Calculated maximum shift of a host atom, maximum gap near the Fermi level and defect formation energy of tellurium vacancies

The table below gives the maximum shift of a host atom, maximum gap near the Fermi level and defect formation energy of 14 tellurium vacancies, calculated with r2SCAN in VASP.

| crystal | crystal structure | defect | max. shift of a host atom (Å) | max. gap near the Fermi level (eV) | defect formation energy (eV) |
|---|---|---|---|---|---|
| Pb2TeS | R-3m | Te vacancy, cell of 27 atoms | 0.148 | 0.539 | 2.4 |
| WTeSe | – | Te vacancy, sheet, cell of 35 atoms | 0.232 | 1.186 | 2.0 |
| Y2TeO2 | I4/mmm | Te vacancy, cell of 24 atoms | 0.261 | 2.045 | 3.9 |
| Pb3TeSe2 | P2/m | Te vacancy, cell of 23 atoms | 0.424 | 0.455 | 2.1 |
| Al4TeSeS2 | – | Te vacancy, sheet, cell of 31 atoms | 0.454 | 1.457 | 2.3 |
| CdPbTeSe | R3m | Te vacancy, cell of 27 atoms | 0.465 | 0.241 | 1.9 |
| Cu3TeS3Cl | R3m | Te vacancy, cell of 31 atoms | 0.536 | 0.699 | 1.8 |
| Ge2SnTe2Se | P3m1 | Te vacancy (6-fold site), cell of 23 atoms | 0.553 | 0.364 | 1.9 |
| SnPbTeS | R3m | Te vacancy, cell of 27 atoms | 0.725 | 0.695 | 2.1 |
| HgCdTe2 | P3m1 | Te vacancy (next to 1 Cd and 3 Hg), cell of 35 atoms | 0.857 | 0.445 | 2.3 |
| MgCdHgTe3 | Imm2 | Te vacancy (next to 2 Cd and 2 Mg), cell of 29 atoms | 0.904 | 1.279 | 3.1 |
| ZnTe | zinc blende | Te vacancy, cell of 31 atoms | 0.910 | 1.948 | 3.5 |
| MgZn2Te3 | Imm2 | Te vacancy (next to 2 Mg and 2 Zn), cell of 29 atoms | 1.004 | 2.041 | 3.5 |
| MgHgTe2 | R3m | Te vacancy (next to 1 Hg and 3 Mg), cell of 27 atoms | 1.938 | 0.920 | 2.3 |

Crystals with a larger maximum gap near the Fermi level tend, on the whole, to have a higher defect formation energy as well. This does not hold for the Te vacancy in WTeSe and the Te vacancy in Pb2TeS. The maximum gap near the Fermi level of the Te vacancy in WTeSe is larger, at 1.186 eV against 0.539 eV, but its defect formation energy is lower, at 2.0 eV against 2.4 eV.

I have treated the defects as neutral, and the energies are stated relative to the pure elements, with which atoms are exchanged.